## Calculated effective electron mass and formation energy for crystals of space group P4/mmm

Quantum ESPRESSO was used to calculate the effective electron mass and formation energy of 9 crystals of space group P4/mmm with PBEsol, and the results were entered in the table. Some of these crystals exist only on paper, and calculations of this kind did not show whether all of them can be made.

| crystal | electron mass (mₑ) | formation energy (eV/atom) |
|---|---|---|
| Ba2SrHf3O9 | 0.47 | -3.4710 |
| La2AlGaO6 | 0.53 | -3.0666 |
| CaZrAl2O6 | 0.59 | -3.0261 |
| ZrAl2PbO6 | 0.68 | -2.5977 |
| Ca2ScSbO6 | 0.36 | -2.5891 |
| Mg2TiGeO6 | 0.34 | -2.2028 |
| TiGe2SnO6 | 0.28 | -1.5649 |
| LiAgCl2 | 0.29 | -1.1280 |
| KAgBr2 | 0.23 | -1.0224 |

The effective electron mass ranged from 0.23 mₑ for KAgBr2 to 0.68 mₑ for ZrAl2PbO6. A higher formation energy mostly went together with a smaller effective electron mass. Not every crystal followed this tendency. ZrAl2PbO6, with a formation energy of -2.5977 eV/atom, had a higher formation energy than Ba2SrHf3O9 (-3.4710 eV/atom), yet its effective electron mass of 0.68 mₑ was larger than the 0.47 mₑ of Ba2SrHf3O9. ZrAl2PbO6 and Ca2ScSbO6 had nearly the same formation energy, -2.5977 eV/atom and -2.5891 eV/atom, but clearly different values of effective electron mass, 0.68 mₑ and 0.36 mₑ.